For 11 crystals of three elements, the band gaps were calculated with VASP 6.6.1 at the mBJ level. The results are given in the table. The calculations were based on structures relaxed in advance with PBE. The column for the mean atomic mass is given by the formula and does not depend on the calculations.

| crystal | structure | mean atomic mass (u) | band gap (eV) |
|---|---|---|---|
| Li3PO4 | Pnma | 14.5 | 8.569 |
| LiAlO2 | Cmmm | 16.5 | 6.270 |
| SiGe3O8 | P2 | 31.2 | 3.893 |
| AlGa3O6 | R32 | 33.2 | 5.010 |
| Al2SeS | Pmn2_1 | 41.2 | 2.707 |
| TaNbO5 | P2_1/m | 50.6 | 2.951 |
| HfSn3F10 | Pmmm | 51.8 | 3.034 |
| Mg2TeS | P-4m2 | 52.1 | 2.753 |
| CaZn3Se4 | Amm2 | 69.0 | 2.743 |
| LuTaO4 | P-4m2 | 70.0 | 3.986 |
| InCuSe2 | I-42d | 84.1 | 0.299 |

A larger band gap is, in most cases, accompanied by a lower mean atomic mass. A departure from this tendency is seen for LuTaO4 and Al2SeS. Although the band gap of LuTaO4 (3.986 eV) is larger than that of Al2SeS (2.707 eV), its mean atomic mass is higher, at 70.0 u against 41.2 u. Averaged over the 6 crystals that contain oxygen, the band gap is 5.113 eV. For the remaining crystals, the average is 2.307 eV.